This table gives 9 films with (010) faces with their minimum direct gap, ionisation energy and electron affinity, calculated in CP2K 2026.2 with PBE+D3. Relaxation of the structures was done earlier, with PBE.

```
crystal,crystal structure,film,minimum direct gap (eV),ionisation energy (eV),electron affinity (eV)
BaCa2F6(010),Immm,5.8 Å,5.08,6.99,2.0
Li4SiGeS6(010),Cm,11.8 Å,2.46,6.05,3.6
Cd3HgSe2S2(010),Cm,4.3 Å,2.08,5.96,3.9
GaInS3(010),Cm,3.8 Å,2.35,6.20,4.0
CuSbS2(010),Pnma,5.7 Å,0.86,4.98,4.1
Bi3SbTe5Se(010),Cm,8.6 Å,0.95,4.97,4.1
SiO2(010),Pna2_1,7.1 Å,3.90,8.11,4.2
CuBiTeSe(010),Pmc2_1,8.7 Å,0.40,4.64,4.5
Al2Ga2InAs5(010),Cm,6.2 Å,0.81,5.15,4.7
```

The electron affinity of Al2Ga2InAs5(010), 4.7 eV, is the largest in the table. That of BaCa2F6(010), 2.0 eV, is the smallest. Crystals with a larger electron affinity mostly have a smaller minimum direct gap, with some exceptions. SiO2(010) and Cd3HgSe2S2(010) go against this: SiO2(010) has the larger electron affinity (4.2 eV against 3.9 eV) but the larger minimum direct gap (3.90 eV against 2.08 eV).